## Calculated density of states near the Fermi level, work function and net spin moment per atom for films that contain chromium

Below are the density of states near the Fermi level, work function and net spin moment per atom of 6 films that contain chromium. None of these numbers are measured. They come from LDA calculations done in SIESTA 5.4.2. The atomic positions and cell shapes were taken from a prior PBEsol relaxation.

```
crystal          crystal structure    film  DOS within 0.2 eV of the Fermi level (states/eV per atom)  work function (eV)  net moment per atom (μB)
CrSb2(010)                    Pnnm  16.9 Å                                                        0.8                 4.7                      0.86
Cr3NiSb4(10-10)              P-3m1  10.3 Å                                                        0.6                 4.8                      1.10
BaCr2As2(101)               I4/mmm  11.5 Å                                                        0.8                 4.1                      1.00
CrTe(10-10)              NiAs type  14.0 Å                                                        0.7                 4.7                      1.78
TaCrN2(010)                     Cm   4.1 Å                                                        0.8                 3.7                      0.37
HfTiCrN3(110)                 I4mm   4.3 Å                                                        0.4                 2.9                      0.27
```

CrTe(10-10) has the largest net spin moment per atom, at 1.78 μB, while HfTiCrN3(110) has the smallest, at 0.27 μB. Crystals with a larger work function tend to have a larger net spin moment per atom as well, though this is a tendency rather than a strict rule. The trend does not hold everywhere. CrSb2(010) has a larger work function than BaCr2As2(101) (4.7 eV vs. 4.1 eV), and still its net spin moment per atom (0.86 μB) is smaller than that of BaCr2As2(101) (1.00 μB).